Table of crystals of space group P6_3/mmc with their formation energy and volume per atom

I calculated the formation energy and volume per atom for 16 crystals of space group P6_3/mmc with AM05, using VASP 6.6.1, and put the results in the table below.

```
crystal  formation energy (eV/atom)  volume per atom (Å³)
LiGePb                      -0.0309                 22.09
Ti2Zn                       -0.1019                 15.57
HfTa3C2                     -0.4925                 14.02
Mn3Ge                       -0.0970                 11.45
Ta3RuC2                     -0.4938                 12.68
Co2Si                       -0.5069                 10.25
Li2GeC                       0.7915                 12.69
Mo2GeC                      -0.1693                 12.97
NbP                         -0.5705                 18.78
TiAg3                        0.1148                 16.64
LiSnPb                      -0.1076                 25.71
Al2GeC                      -0.0225                 13.09
Ta3CrC2                     -0.3127                 12.44
Ti2In                       -0.1615                 17.89
TiAl3                       -0.3338                 15.47
CrSi                         0.5194                 16.49
```

- In this set, knowing the formation energy doesn't tell you much about the volume per atom.
- Taking the 3 crystals that contain lithium as one group, their mean formation energy is 0.2177 eV/atom, while the other crystals average -0.2022 eV/atom.
- The highest formation energy here belongs to Li2GeC, at 0.7915 eV/atom. The lowest formation energy belongs to NbP, at -0.5705 eV/atom.